For this report, the substitution energy and density of states near the Fermi level of 9 point defects in crystals that contain cobalt were calculated with PBEsol using VASP 6.6.1, and the results are collected in the following table.

\begin{tabular}{lrrrr}
\hline
crystal & crystal structure & defect & substitution energy (eV) & DOS within 0.4 eV of the Fermi level (states/eV per atom) \\
\hline
CoRh & Amm2 & Fe-doped, −1.2\% biaxial strain in the (10-10) plane, cell of 32 atoms & -0.1 & 1.272 \\
NbAlCo2 & Heusler & Fe-doped, cell of 32 atoms & 0.1 & 0.543 \\
Co3Ru2Si5 & P4/mmm & Ir-doped, cell of 40 atoms & 0.5 & 0.530 \\
Al6Co & I4/mmm & Au-doped, cell of 35 atoms & 0.9 & 0.433 \\
Co2CuBiO4 & C2/m & Mn-doped, cell of 32 atoms & -0.4 & 0.350 \\
YGa5Co & P4/mmm & Fe-doped, cell of 28 atoms & 0.3 & 0.334 \\
Co3NiSi8 & C2/m & As-doped, cell of 36 atoms & 0.9 & 0.250 \\
Al6CoCu2Ag & P3m1 & Cd-doped, cell of 30 atoms & 1.8 & 0.244 \\
Co2NiSi6 & P-3m1 & Sb-doped, cell of 36 atoms & 1.8 & 0.223 \\
\hline
\end{tabular}

Crystals with a higher substitution energy tend to have a lower density of states near the Fermi level, although this is a general tendency and not a strict rule. One exception can be seen when comparing Fe-doped NbAlCo2 with Mn-doped Co2CuBiO4. Although Fe-doped NbAlCo2 has the higher substitution energy (0.1 eV against -0.4 eV), its density of states near the Fermi level of 0.543 states/eV per atom is higher than that of Mn-doped Co2CuBiO4, which is 0.350 states/eV per atom. This is not the only exception, as the values for Au-doped Al6Co and Fe-doped YGa5Co show too: at 0.9 eV, the substitution energy of Au-doped Al6Co is higher than the 0.3 eV of Fe-doped YGa5Co, but the density of states near the Fermi level of Au-doped Al6Co, 0.433 states/eV per atom, is higher than the 0.334 states/eV per atom of Fe-doped YGa5Co. The defects are taken to be neutral, and their energies are given for atoms exchanged with the pure elements.